I calculated the distance to the site's neighbours and change in volume per atom for 17 vanadium-doped crystals with PBEsol, using VASP, and put the results in the table below.

| crystal | crystal structure | defect | mean distance to neighbours (Å) | change in volume (%) |
|---|---|---|---|---|
| TaRuSb | half-Heusler | V-doped, cell of 24 atoms | 2.63 | −0.8 |
| Ti2Nb2CN3 | Pmmm | V-doped, cell of 32 atoms | 2.15 | −0.4 |
| WSi2 | I4/mmm | V-doped, −1.2% biaxial strain in the (001) plane, cell of 27 atoms | 2.57 | −0.1 |
| HfTiSi2 | R-3m | V-doped, cell of 32 atoms | 2.47 | −0.8 |
| Ba2ZrHfO6 | P4/mmm | V-doped, cell of 40 atoms | 1.98 | −1.7 |
| Cd2TeSe | R3m | V-doped, cell of 28 atoms | 2.54 | −1.0 |
| K2WO4 | C2/m | V-doped, cell of 28 atoms | 1.72 | −1.2 |
| BaSrCr2O6 | Fm-3m | V-doped, cell of 40 atoms | 1.90 | 0.4 |
| HfTi2N3 | P-3m1 | V-doped, cell of 24 atoms | 2.13 | −0.7 |
| ZrHfN2 | P-6m2 | V-doped, cell of 36 atoms | 2.20 | −1.4 |
| ZnGeN2 | R3m | V-doped, cell of 28 atoms | 1.92 | −0.1 |
| TaP | I4_1md | V-doped, cell of 36 atoms | 2.46 | −0.8 |
| Zr2HfCN2 | P3m1 | V-doped, cell of 24 atoms | 2.24 | −1.8 |
| TaNb2Ru2W | P4mm | V-doped, cell of 24 atoms | 2.71 | −1.1 |
| WMoO6 | P4/nmm | V-doped, cell of 32 atoms | 1.84 | −0.6 |
| MgMoN2 | P6_3/mmc | V-doped, cell of 32 atoms | 2.07 | −0.7 |
| NbP2 | C2/m | V-doped, cell of 36 atoms | 2.50 | −1.1 |

Comparing the distance to the site's neighbours with the change in volume per atom across the table, there is no clear pattern. At the top end for change in volume per atom is V-doped BaSrCr2O6 with 0.4 %. At the bottom is V-doped Zr2HfCN2 with −1.8 %. Taking the 3 crystals that contain zirconium as one group, their mean change in volume per atom is −1.6 %, while the other crystals average −0.6 %.